The table below lists the density of states near the Fermi level and maximum shift of a host atom of 8 point defects in crystals that contain zirconium, all calculated with PBEsol in VASP.

```
crystal	crystal structure	defect	DOS within 0.4 eV of the Fermi level (states/eV per atom)	max. shift of a host atom (Å)
ZrHfC2	R-3m	Zr interstitial, cell of 29 atoms	0.24	0.431
Zr6CN5	Cmmm	C-on-N antisite (site 2 of 3), cell of 24 atoms	0.27	0.032
Zr2Hf2CN3	R-3m	C vacancy, cell of 31 atoms	0.29	0.064
ZrTa2C3	P-3m1	Ta-on-Zr antisite, cell of 24 atoms	0.31	0.047
Zr2TiPtSi4	Pm	Pt vacancy, cell of 31 atoms	0.51	1.759
ZrZnNi4	F-43m	Zr vacancy, cell of 23 atoms	0.76	0.330
Zr4HfTiSi4	P4/m	Ti-on-Zr antisite, cell of 30 atoms	0.78	0.070
ZrFe2	cubic Laves	Zr-on-Fe antisite, cell of 24 atoms	1.04	0.095
```

Of the crystals in the table, the Zr-on-Fe antisite in ZrFe2 has the highest density of states near the Fermi level (1.04 states/eV per atom) and the Zr interstitial in ZrHfC2 the lowest density of states near the Fermi level (0.24 states/eV per atom). The density of states near the Fermi level does not follow the maximum shift of a host atom in any obvious way in this set.